# Density of states near the Fermi level, lattice parameter a and density of crystals of space group P-6m2 that contain iodine

For 10 crystals of space group P-6m2 that contain iodine, the density of states near the Fermi level, lattice parameter a and density were calculated with rev-vdW-DF2 in VASP. The results are listed in the table below.

```
crystal  DOS within 0.2 eV of the Fermi level (states/eV per atom)  a (Å)  density (g/cm³)
WSbI                                                         0.927  3.370             9.93
RuWP2I2                                                      0.794  3.384             8.13
WAsI                                                         0.865  3.389             9.96
MoAsI                                                        0.961  3.410             7.62
In2SbI                                                       0.388  4.214             5.10
CrSbI                                                        0.773  3.885             5.80
ScInSbI                                                      0.886  3.754             5.41
NbIN                                                         0.695  3.438             6.56
NbPI                                                         0.913  3.714             5.52
ScInBiI                                                      0.628  3.664             6.33
```

With some exceptions, the crystals with larger lattice parameters a are those with lower densities. WAsI and WSbI run against this tendency. Although the lattice parameter a of WAsI is larger, 3.389 Å as against 3.370 Å, its density (9.96 g/cm³) is higher than that of WSbI (9.93 g/cm³).